Below are calculated mean nearest-neighbour distance, band gap and surface energy for 16 films that contain oxygen. Method: PBEsol, program: unnamed code.

| crystal | crystal structure | film | mean nearest-neighbour distance (Å) | band gap (eV) | surface energy (J/m²) |
|---|---|---|---|---|---|
| Si2N2O(010) | Cmc2_1 | 11.0 Å | 1.6533 | 3.1 | 2.170 |
| ZrHf3O8(100) | Cmmm | 3.4 Å | 2.0390 | 0.0 | 2.115 |
| LiAlO2(001) | P4_12_12 | 4.7 Å | 1.7320 | 3.5 | 1.686 |
| Fe2O3(0001) | R-3c | 6.6 Å | 1.8318 | 0.0 | 1.446 |
| GdGaO3(001) | C2/m | 5.8 Å | 1.9118 | 1.9 | 1.412 |
| Al2Ga2GeO8(001) | C2/m | 7.6 Å | 1.8182 | 1.3 | 1.388 |
| BSbO4(110) | I4_1/amd | 8.9 Å | 1.5895 | 1.5 | 1.206 |
| ZrO2(100) | P4_2/nmc | 10.8 Å | 2.0262 | 3.5 | 1.170 |
| YTaO4(110) | C2/c | 14.2 Å | 1.9581 | 3.9 | 1.135 |
| MgO(001) | rock salt | 12.6 Å | 2.1005 | 3.7 | 1.016 |
| BaSrCa2Sb2O(100) | I4mm | 7.2 Å | 2.7415 | 0.0 | 0.949 |
| CuWO4(010) | P2/c | 11.0 Å | 1.8457 | 0.0 | 0.887 |
| NaNbO3(11-20) | R3c | 5.5 Å | 1.9686 | 3.4 | 0.761 |
| ZnCdO2(11-20) | P3m1 | 13.5 Å | 1.9887 | 0.5 | 0.712 |
| Ag2GeO3(100) | Pmmn | 9.1 Å | 1.8827 | 0.0 | 0.632 |
| SbPO4(010) | P2_1/m | 10.9 Å | 1.6461 | 3.5 | 0.182 |

GdGaO3(001) and Ag2GeO3(100) have nearly the same mean nearest-neighbour distance (1.9118 Å and 1.8827 Å) but clearly different values of band gap: 1.9 eV and 0.0 eV. I don't see any clear relation between mean nearest-neighbour distance and band gap in this table.